Calculated mean nearest-neighbour distance and density of crystals that contain selenium

The following 17 crystals that contain selenium were calculated with PET-OMat-S in UPET 0.3.1, and the table gives their mean nearest-neighbour distance and density. The column of mean atomic mass is included for reference and is determined by composition alone.

| crystal | structure | mean atomic mass (u) | mean nearest-neighbour distance (Å) | density (g/cm³) |
|---|---|---|---|---|
| Pd2TeSe | P-6m2 | 105 | 2.744 | 8.513 |
| Pb4TeSe3 | C2/m | 149 | 3.129 | 7.913 |
| Mn2Cd2Te3Se | P3m1 | 100 | 2.887 | 6.471 |
| AlHgSbSe | R3m | 107 | 2.575 | 5.848 |
| CdSnSeS | R-3m | 86 | 2.862 | 5.819 |
| CdAg2SnTe2Se2 | C2 | 108 | 2.699 | 5.598 |
| Zn2HgSeS2 | P3m1 | 79 | 2.431 | 5.587 |
| MgPb3Te2Se2 | P3m1 | 132 | 2.923 | 5.542 |
| Cd3HgSeS3 | P3m1 | 89 | 2.590 | 5.424 |
| Cr4AlCuSe8 | F-43m | 66 | 2.455 | 5.301 |
| Zn3HgSeS3 | P3m1 | 71 | 2.405 | 5.240 |
| Zn4CdSe5 | I-4m2 | 77 | 2.509 | 5.148 |
| MgCd5Te4Se2 | P3m1 | 105 | 2.774 | 5.132 |
| Mg3PbSe2S2 | Cmmm | 63 | 2.713 | 4.750 |
| CdSeO4 | Cmcm | 43 | 1.774 | 4.623 |
| Mg4TeSeS2 | P2/m | 46 | 2.700 | 3.674 |
| Al2Ga2Se3S3 | P1 | 53 | 2.318 | 3.572 |

The mean atomic mass and the mean nearest-neighbour distance broadly rise together: a higher mean atomic mass usually comes with a larger mean nearest-neighbour distance. A counterexample is Zn2HgSeS2 against Mg4TeSeS2: its mean atomic mass is higher (79 u against 46 u), but its mean nearest-neighbour distance of 2.431 Å is smaller than the 2.700 Å of Mg4TeSeS2. In this table the mean nearest-neighbour distance is largest for Pb4TeSe3 and smallest for CdSeO4, with values of 3.129 Å and 1.774 Å.